Surface energy and density of states near the Fermi level across films with (10-10) faces

Below are calculated surface energy and density of states near the Fermi level for 11 films with (10-10) faces. Method: PBEsol, program: FLEUR.

| crystal | crystal structure | film | surface energy (J/m²) | DOS within 0.2 eV of the Fermi level (states/eV per atom) |
|---|---|---|---|---|
| Ru(10-10) | hcp | 9.3 Å | 3.4 | 1.215 |
| Tc(10-10) | hcp | 11.8 Å | 2.9 | 0.941 |
| VMoN2(10-10) | P-3m1 | 9.6 Å | 2.4 | 0.486 |
| HfN(10-10) | NiAs type | 5.4 Å | 2.3 | 0.331 |
| Sc2In(10-10) | P6_3/mmc | 12.9 Å | 1.4 | 1.034 |
| Sc(10-10) | hcp | 11.4 Å | 1.3 | 1.893 |
| CoPdSn2(10-10) | P-3m1 | 13.6 Å | 1.2 | 0.564 |
| MgAg(10-10) | R-3m | 4.3 Å | 0.9 | 0.467 |
| PdBi(10-10) | NiAs type | 14.7 Å | 0.8 | 0.612 |
| PtBi(10-10) | NiAs type | 15.1 Å | 0.7 | 0.573 |
| AuSn(10-10) | NiAs type | 3.8 Å | 0.6 | 0.645 |

Ru(10-10) has the highest surface energy in the table at 3.4 J/m², and AuSn(10-10) the lowest at 0.6 J/m². Within this table, knowing the surface energy doesn't help much in guessing the density of states near the Fermi level.